The table lists 18 films that contain antimony. For each, the band gap, ionisation energy and electron affinity come from LDA calculations run in CP2K 2026.2. Before these calculations, the structures were relaxed with PBEsol, a different method.

```
crystal            crystal structure                     film  band gap (eV)  ionisation energy (eV)  electron affinity (eV)
GaInSb2(11-20)                   R3m                    6.7 Å          0.000                     4.8                    4.74
Ga2InSbAs2(11-20)               P3m1                    6.3 Å          0.156                     4.9                    4.76
Na6BiSb(11-20)                 P-6m2                   10.7 Å          0.286                     3.7                    3.42
Al7Sb2As5(110)                     –  14 Å, Sb at the surface          0.335                     4.9                    4.57
GaSb(10-10)                 wurtzite                   14.9 Å          0.368                     4.6                    4.20
K3Sb(0001)                  P6_3/mmc                   10.7 Å          0.509                     2.6                    2.05
GaAlSb2(11-20)                   R3m                    8.7 Å          0.632                     4.9                    4.22
AlGaInSb2P(110)               C222_1                   11.5 Å          0.696                     4.6                    3.89
Al3In2Sb5(11-20)                 R3m                    8.9 Å          0.749                     4.9                    4.19
Ca2SbCl(11-20)                  P3m1                    6.9 Å          0.870                     4.0                    3.14
AlInSbAs(11-20)                 P3m1                    8.7 Å          1.158                     5.2                    4.03
Ga4InSb2As3(010)                  Cm                    4.2 Å          1.211                     5.1                    3.90
InSb(11-20)                 wurtzite                    4.6 Å          1.302                     5.2                    3.85
InAlSb2(11-20)                  P3m1                    4.5 Å          1.438                     5.4                    3.92
Ga5SbAs2P2(010)                   Cm                    4.0 Å          1.500                     5.3                    3.84
Ga4SbAsP2(010)                    Cm                    4.0 Å          1.504                     5.4                    3.86
AlIn4Sb2P3(11-20)                R3m                    4.3 Å          1.563                     5.4                    3.84
PbSbAsO6(11-20)                 P312                    7.7 Å          2.352                     7.5                    5.10
```

Crystals with a larger band gap mostly have a higher ionisation energy as well, though not without exceptions. Ca2SbCl(11-20) and Ga2InSbAs2(11-20) go against this. The band gap of Ca2SbCl(11-20) is larger (0.870 eV against 0.156 eV), but its ionisation energy is lower (4.0 eV against 4.9 eV).